Below you'll find formation energy and mean nearest-neighbour distance of 11 crystals of space group P-6m2 that contain nickel, as calculated with PET-OMat-S in UPET 0.3.1.

```
crystal      formation energy (eV/atom)  mean nearest-neighbour distance (Å)
Al2NiCu                          -0.313                                2.501
NiIrRu2                           0.081                                2.599
Ni2SeS                           -0.239                                2.425
Al2Ni7Ge2                        -0.362                                2.371
TaNi6Si3Ge3                      -0.316                                2.432
Ni2CuPt                           0.049                                2.548
NiPd                              0.089                                2.546
CoNiPd2Ge2                       -0.287                                2.495
Co3Ni                            -0.005                                2.463
Ni2Pt2SiGe                       -0.370                                2.449
Mn2CoNiSi2                       -0.440                                2.355
```

In general, a larger mean nearest-neighbour distance comes with a higher formation energy in this table. Compare Al2NiCu with Ni2SeS: Al2NiCu has the larger mean nearest-neighbour distance, 2.501 Å against 2.425 Å, while its formation energy of -0.313 eV/atom is lower than the -0.239 eV/atom of Ni2SeS.